### Crystals that contain cadmium: volume per atom and density

Here are volume per atom and density for 8 crystals that contain cadmium. The calculations used PBE and were carried out in the unnamed plane-wave code. The mean atomic mass follows directly from the formula of each crystal.

| crystal | mean atomic mass (u) | volume per atom (Å³) | density (g/cm³) |
|---|---|---|---|
| MgCdS4 (P6/mmm) | 44.2 | 24.2 | 3.0 |
| CdSiP2 (I-42d) | 50.6 | 21.7 | 3.9 |
| BeCd3S4 (P-43m) | 59.3 | 22.6 | 4.4 |
| Cd3Cl3O (Pm-3m) | 65.7 | 21.9 | 5.0 |
| Cd2CuB2 (P6/mmm) | 62.0 | 18.0 | 5.7 |
| Cd4Sn (P-43m) | 113.7 | 30.0 | 6.3 |
| Cd8H (R-3m) | 100.0 | 21.1 | 7.9 |
| CdMo3 (Cu3Au type) | 100.1 | 16.5 | 10.1 |

A higher density tends to go with a higher mean atomic mass. Cd2CuB2 and Cd3Cl3O are one exception to this. The density of Cd2CuB2 is higher (5.7 g/cm³ against 5.0 g/cm³). Its mean atomic mass is lower (62.0 u against 65.7 u). The larger volume per atom of Cd3Cl3O accounts for its lower density. That volume is 21.9 Å³. The value for Cd2CuB2 is 18.0 Å³. This more than offsets the heavier atoms of Cd3Cl3O. The density ranges from 3.0 g/cm³ for MgCdS4 to 10.1 g/cm³ for CdMo3.